We report the basal-plane Drude plasma energy, formation energy, shear modulus and elastic constant C44 of 7 crystals of space group I4/mmm. All values were obtained from PBEsol calculations performed with the unnamed code.

\begin{tabular}{lrrrr}
\hline
crystal & basal-plane Drude plasma energy (eV) & formation energy (eV/atom) & shear modulus (GPa) & C44 (GPa) \\
\hline
RbO2 & 1.550 & -0.8307 & 8 & 1.13 \\
Hf2TiC3 & 3.122 & -0.9282 & 185 & 166.85 \\
NbPt2 & 4.558 & -0.6803 & 70 & 97.62 \\
Cu2AgPt & 6.059 & -0.0404 & 54 & 101.62 \\
Zr3CN2 & 7.060 & -1.6335 & 175 & 150.97 \\
Ta2NbC3 & 7.976 & -0.6721 & 238 & 186.25 \\
PtRhRu2 & 8.853 & 0.0457 & 193 & 237.33 \\
\hline
\end{tabular}

Crystals with a higher elastic constant C44 tend to have a higher basal-plane Drude plasma energy. One departure from the trend concerns Hf2TiC3 and Cu2AgPt: the elastic constant C44 of Hf2TiC3 is higher (166.85 GPa versus 101.62 GPa), yet its basal-plane Drude plasma energy (3.122 eV) is lower than that of Cu2AgPt (6.059 eV). The basal-plane Drude plasma energy ranges from 1.550 eV for RbO2 to 8.853 eV for PtRhRu2.